## A table of calculated Poisson's ratio and minimum optical phonon frequency for crystals that contain sulfur

The table lists the Poisson's ratio and minimum optical phonon frequency of 11 crystals that contain sulfur, calculated with PBE+D3(BJ) in VASP.

| crystal | structure | Poisson's ratio | min. optical phonon at Γ (cm⁻¹) |
|---|---|---|---|
| WS2 | P6_3/mmc | 0.1998 | 30 |
| Hf3TiS8 | P2/m | 0.2094 | 32 |
| ZrHf2TiS8 | P2/m | 0.2102 | 35 |
| Sb4Te3Se2S | Cm | 0.2447 | 36 |
| Bi2TeSeS | R3m | 0.2426 | 40 |
| MgHgS2 | P3m1 | 0.3789 | 41 |
| GeS2 | P4_2/nmc | 0.2586 | 47 |
| ZrHf2Se2S4 | C2/m | 0.2095 | 56 |
| LiBiSO | P4/nmm | 0.2660 | 67 |
| HfNbS4 | P2/m | 0.1921 | 91 |
| ZrSeS | P3m1 | 0.2147 | 115 |

Within this set of crystals, the Poisson's ratio showed no clear dependence on the minimum optical phonon frequency. The calculations placed MgHgS2 at the top of the range in Poisson's ratio, with 0.3789, and HfNbS4 at the bottom, with 0.1921.